Distance to the site's neighbours and substitution energy for a set of cadmium-doped crystals that contain sulfur

Each of the 8 cadmium-doped crystals that contain sulfur in the table was calculated with PBEsol using GPAW 26.7.0, and the columns give their distance to the site's neighbours and substitution energy.

```
crystal	crystal structure	defect	mean distance to neighbours (Å)	substitution energy (eV)
Cu2ZnSnS4	I-4	Cd-doped, cell of 32 atoms	2.493	0.48
Ga4Se3S	–	Cd-doped, sheet, cell of 32 atoms	2.597	1.34
GaInS3	R32	Cd-doped, cell of 30 atoms	2.636	1.28
ZnS	P6_3mc	Cd-doped, cell of 32 atoms	2.468	0.54
Ga2TeS2	I4_1md	Cd-doped, cell of 30 atoms	2.593	1.25
AlGaIn2S6	R3	Cd-doped, cell of 30 atoms	2.644	1.32
LiAlS2	P3m1	Cd-doped, cell of 36 atoms	2.548	1.60
Na2S	Pnma	Cd-doped, cell of 24 atoms	2.767	2.02
```

On the whole, the distance to the site's neighbours is larger where the substitution energy is higher. An exception is found in Cd-doped LiAlS2 and Cd-doped GaInS3, where the crystal with the higher substitution energy, Cd-doped LiAlS2 (1.60 eV against 1.28 eV), has the smaller distance to the site's neighbours, 2.548 Å against 2.636 Å. The defect energies refer to atoms exchanged with the pure elements, and the defects themselves are neutral.